### Calculated mean nearest-neighbour distance, band gap, effective electron mass and formation energy of crystals that contain tin

Listed here are 10 crystals that contain tin with their mean nearest-neighbour distance, band gap, effective electron mass and formation energy. The values come from calculations with optB88-vdW, run in CP2K 2026.2.

| crystal | structure | mean nearest-neighbour distance (Å) | band gap (eV) | electron mass (mₑ) | formation energy (eV/atom) |
|---|---|---|---|---|---|
| Cs2SnBr2Cl4 | I4/mmm | 2.81 | 1.480 | 0.439 | -1.728 |
| Cs2SnBr5Cl | I4mm | 2.90 | 0.919 | 0.326 | -1.651 |
| CsSnICl2 | P4/mmm | 3.12 | 0.646 | 0.117 | -1.520 |
| KLiSn4Cl10 | I422 | 2.78 | 2.855 | 0.615 | -1.446 |
| SnPb3Te4 | Pm-3m | 3.30 | 0.354 | 0.124 | -0.412 |
| ZrSiGe3SnN8 | Pm | 1.86 | 1.343 | 0.291 | -0.394 |
| GeSn3Se3S5 | Pm | 2.61 | 0.360 | 0.150 | -0.352 |
| Ge2Sn2TeSe2S | Pm | 2.69 | 0.570 | 0.302 | -0.344 |
| Si4SnC5 | Cm | 1.91 | 1.202 | 0.293 | 0.018 |
| SiGe3SnPbN8 | Pm | 1.87 | 0.703 | 0.225 | 0.047 |

The effective electron mass and the band gap mostly rise together in this table. Compared with ZrSiGe3SnN8, Cs2SnBr5Cl has a larger effective electron mass, 0.326 mₑ against 0.291 mₑ. Even so, its band gap of 0.919 eV is smaller than that of ZrSiGe3SnN8, 1.343 eV. Of the crystals listed, KLiSn4Cl10 has the largest effective electron mass, 0.615 mₑ, and CsSnICl2 the smallest, 0.117 mₑ. Calculations of this kind do not show whether all of these crystals can be made, and some exist only on paper.